## Minimum direct gap, density and effective electron mass calculated for crystals that contain arsenic

Using VASP 6.6.1 with PBE+D3(BJ), we computed the minimum direct gap, density and effective electron mass of 16 crystals that contain arsenic. The results are listed in the table.

| crystal | structure | minimum direct gap (eV) | density (g/cm³) | electron mass (mₑ) |
|---|---|---|---|---|
| LiAsO3 | R3m | 1.1 | 2.9 | 0.40 |
| TaAsCl8 | P2 | 2.3 | 3.3 | 1.96 |
| Si3As2O9 | P6_3/m | 5.0 | 3.3 | 1.61 |
| Al2SbAsO8 | P222 | 2.6 | 3.4 | 0.50 |
| As2S3 | C2/m | 1.0 | 4.0 | 0.32 |
| Mg4AsI5 | I4/mmm | 1.3 | 4.1 | 0.34 |
| MgZnAsI | P3m1 | 0.6 | 4.3 | 0.06 |
| AlGa2BAs4 | Pm | 0.7 | 4.9 | 0.21 |
| LiAsI4 | C2/m | 1.5 | 5.1 | 0.38 |
| AsI3 | R-3 | 2.0 | 5.2 | 0.47 |
| BAs | zinc blende | 3.3 | 5.2 | 0.30 |
| GaAs | zinc blende | 0.4 | 5.2 | 0.02 |
| CuBiAsCl | P3m1 | 0.7 | 6.0 | 0.42 |
| Bi3As5O12 | P1 | 2.7 | 6.0 | 1.40 |
| Nb2PbAs2O9 | I4/mmm | 1.3 | 6.5 | 0.46 |
| MoAsBr | R3m | 0.8 | 7.0 | 0.45 |

TaAsCl8 had the largest effective electron mass of all the crystals, 1.96 mₑ, whereas the effective electron mass of GaAs was the smallest, 0.02 mₑ. When the crystals were compared, those with a larger effective electron mass mostly also had a larger minimum direct gap. Nb2PbAs2O9 and BAs went against this. With 0.46 mₑ, Nb2PbAs2O9 had a larger effective electron mass than BAs, which had 0.30 mₑ. Even so, the minimum direct gap of Nb2PbAs2O9, 1.3 eV, was smaller than that of BAs, 3.3 eV. A second departure from the tendency appeared for MoAsBr against Mg4AsI5. The larger effective electron mass belonged to MoAsBr (0.45 mₑ, compared with 0.34 mₑ for Mg4AsI5), but the minimum direct gap we calculated for MoAsBr (0.8 eV) is smaller than that for Mg4AsI5 (1.3 eV).